## Density of states near the Fermi level and work function of films that contain silicon

Listed below are 7 films that contain silicon together with their density of states near the Fermi level and work function. All values were calculated with PBEsol using CP2K. All structures had been relaxed beforehand, with LDA.

\begin{tabular}{lrrrr}
\hline
crystal & crystal structure & film & DOS within 0.2 eV of the Fermi level (states/eV per atom) & work function (eV) \\
\hline
LaNiSi(110) & I4\_1md & 5.8 Å & 0.802 & 3.312 \\
TiSi(001) & Pnma & 7.4 Å & 0.990 & 4.237 \\
Ni4PdSi2Ge(100) & – & 9 Å, Pd at the surface & 0.491 & 4.941 \\
TiSi2(010) & Fddd & 10.2 Å & 0.525 & 4.836 \\
HfSi(001) & Pnma & 7.8 Å & 0.758 & 4.229 \\
Si4Ge3C(010) & Cm & 5.5 Å & 0.315 & 5.095 \\
Pd2Si(10-10) & P-62m & 16.7 Å & 0.213 & 4.740 \\
\hline
\end{tabular}

- Crystals with a higher density of states near the Fermi level tend to have a smaller work function.
- Ni4PdSi2Ge(100) and Pd2Si(10-10) go against this. Although the density of states near the Fermi level of Ni4PdSi2Ge(100) (0.491 states/eV per atom) is higher than that of Pd2Si(10-10) (0.213 states/eV per atom), a larger work function is obtained for Ni4PdSi2Ge(100): 4.941 eV against 4.740 eV.
- Among the listed crystals, the density of states near the Fermi level is highest for TiSi(001), at 0.990 states/eV per atom, and lowest for Pd2Si(10-10), at 0.213 states/eV per atom.